Formation energy, lattice parameter a, minimum optical phonon frequency and band gap of crystals of space group P-43m that contain antimony

The following table gives calculated formation energy, lattice parameter a, minimum optical phonon frequency and band gap for 6 crystals of space group P-43m that contain antimony. The calculations used r2SCAN and were carried out with the unnamed plane-wave code.

| crystal | formation energy (eV/atom) | a (Å) | min. optical phonon at Γ (cm⁻¹) | band gap (eV) |
|---|---|---|---|---|
| GaSb3N4 | 0.7752 | 5.10 | -304 | 0.000 |
| Al4SbAs3 | -0.5119 | 5.80 | 91 | 1.106 |
| Ga4Sb3P | -0.2546 | 5.96 | 64 | 0.219 |
| Al4Sb3As | -0.3356 | 6.05 | 76 | 1.153 |
| AlIn3Sb4 | -0.2450 | 6.46 | 41 | 0.517 |
| In7Au4Sb | -0.2681 | 6.61 | 48 | 0.000 |

Separating the 3 crystals that contain aluminium from the others gives mean values of the band gap of 0.925 eV and 0.073 eV, respectively. Crystals with a larger band gap tend to have a higher minimum optical phonon frequency as well, although the relation is not strict. The tendency does not hold for Al4Sb3As and Al4SbAs3. Although the band gap of Al4Sb3As is larger (1.153 eV compared with 1.106 eV), its minimum optical phonon frequency, 76 cm⁻¹, is lower than that of Al4SbAs3, 91 cm⁻¹.

A negative value in the phonon frequency column represents an imaginary frequency. Its presence shows that the structure is not stable in this form.